**Table of band gap and mean nearest-neighbour distance for single layers that contain sulfur**

I calculated band gap and mean nearest-neighbour distance for 9 single layers that contain sulfur with PBEsol, using GPAW 26.7.0. The results are collected in the table below.

| crystal | band gap (eV) | mean nearest-neighbour distance (Å) |
|---|---|---|
| Ta3TeSeS4 | 0.00 | 2.503 |
| ReMoSeS3 | 0.00 | 2.397 |
| Nb3WSe4S4 | 0.00 | 2.470 |
| NbWMoSe3S3 | 0.00 | 2.446 |
| Ta2Se3S | 0.00 | 2.532 |
| Ge2SeS3 | 0.15 | 2.425 |
| CdSnBi2S6 | 0.92 | 2.553 |
| W3MoSe4S4 | 1.71 | 2.439 |
| W3TeSeS4 | 1.76 | 2.443 |

The band gap and the mean nearest-neighbour distance do not appear to be related in any clear way here.